For 8 crystals of space group P-4m2 that contain tellurium, the lattice parameter a, band gap and density were calculated with SCAN using VASP, and the results are collected below.

| crystal | a (Å) | band gap (eV) | density (g/cm³) |
|---|---|---|---|
| NaCuHgTe2 | 4.5733 | 0.000 | 6.5 |
| HgZnTe2 | 4.4393 | 0.194 | 7.0 |
| Cd2TeSe | 4.4911 | 0.801 | 5.7 |
| ZnCdTe2 | 4.4460 | 1.162 | 5.7 |
| NaMgCuTe2 | 4.4782 | 1.434 | 4.4 |
| MgZnTe2 | 4.4203 | 1.972 | 4.6 |
| Be2TeSe | 3.8244 | 2.220 | 4.7 |
| KNa3Te2 | 5.3040 | 2.535 | 2.9 |

The largest lattice parameter a belongs to KNa3Te2, and the smallest to Be2TeSe. The band gap does not follow the lattice parameter a in any clear way here.

The 3 crystals that contain sodium have a mean lattice parameter a of 4.7852 Å, the others one of 4.3242 Å. Take HgZnTe2 and MgZnTe2: their lattice parameter a hardly differs (4.4393 Å versus 4.4203 Å), yet their band gap is 0.194 eV and 1.972 eV.